Young's modulus and transverse speed of sound in crystals of space group P4/mmm that contain tellurium

We use GPAW 26.7.0 to calculate, with PBE, the Young's modulus and transverse speed of sound of 6 crystals of space group P4/mmm that contain tellurium. The table collects the results. We obtain the mean atomic mass from the formula alone, not from the calculations.

```
crystal   Young's modulus (GPa)  transverse speed of sound (km/s)  mean atomic mass (u)
YPbPTe                       87                              2.29                113.67
Sn2TeS                       68                              2.19                 99.27
SnPbTe2                      64                              1.92                145.28
MgSnTe2                      64                              2.16                 99.55
SnPb3Te4                     62                              1.83                156.34
CaSnTe2                      56                              2.07                103.50
```

Where the transverse speed of sound is higher, the Young's modulus tends to be higher too. Compare CaSnTe2 and SnPbTe2. The transverse speed of sound of CaSnTe2 is higher, 2.07 km/s against 1.92 km/s, but its Young's modulus is lower: 56 GPa against 64 GPa. The Young's modulus ranges from 56 GPa for CaSnTe2 to 87 GPa for YPbPTe.